### Films that contain iron, mean nearest-neighbour distance and surface energy from calculation

For 9 films that contain iron, mean nearest-neighbour distance and surface energy were computed at the EAM level using LAMMPS and are summarized in the table.

```
crystal        crystal structure   film  mean nearest-neighbour distance (Å)  surface energy (J/m²)
FeCo(010)                   Cmme  4.0 Å                                 2.43                  1.770
FeNi2(110)                  Pmmm  4.0 Å                                 2.44                  1.671
FePd(11-20)                 R-3m  8.0 Å                                 2.58                  1.815
FeNi(110)                 P4/mmm  8.9 Å                                 2.50                  1.697
Fe2Co(100)                  Fmmm  4.2 Å                                 2.43                  1.896
Fe3Ni2Pt(100)               C2/m  3.8 Å                                 2.49                  2.188
Fe5Ni(100)                  Cmmm  8.1 Å                                 2.45                  1.500
Fe3Co(100)                  Pmma  4.0 Å                                 2.44                  1.601
Fe4Ni(010)                  Fmmm  8.0 Å                                 2.44                  1.608
```

Among the listed crystals, surface energy is highest for Fe3Ni2Pt(100) (2.188 J/m²) and lowest for Fe5Ni(100) (1.500 J/m²). Within this table, surface energy does not follow mean nearest-neighbour distance in any evident way.